All values in this table were calculated with r2SCAN+rVV10, using the unnamed code. It covers the volume per atom, density and band gap of 8 crystals of space group P3m1.

| crystal | volume per atom (Å³) | density (g/cm³) | band gap (eV) |
|---|---|---|---|
| TaSi5C6 | 10.942 | 4.98 | 0.00 |
| In3NiPd | 18.554 | 9.12 | 0.00 |
| InGeBi3Se7 | 27.085 | 6.98 | 0.79 |
| Al2In4PN5 | 15.069 | 5.64 | 0.00 |
| Ga3InGeTe7 | 28.008 | 6.37 | 0.00 |
| CaZnO2 | 14.412 | 3.96 | 2.01 |
| WSnS4 | 20.651 | 5.77 | 0.00 |
| AlB2As3 | 17.194 | 4.40 | 0.00 |

Of all entries, In3NiPd had the highest density (9.12 g/cm³) and CaZnO2 the lowest (3.96 g/cm³). Crystals with a higher density generally had a larger volume per atom as well. Against the tendency, In3NiPd shows a higher density than Ga3InGeTe7 (9.12 g/cm³ vs. 6.37 g/cm³), while its volume per atom is smaller (18.554 Å³ vs. 28.008 Å³). The conversion used was as follows. Mean atomic mass in u was divided by volume per atom in Å³, and the result was multiplied by 1.6605 to obtain density in g/cm³. The mean density was 7.03 g/cm³ among the 4 crystals that contain indium and 4.78 g/cm³ among the rest.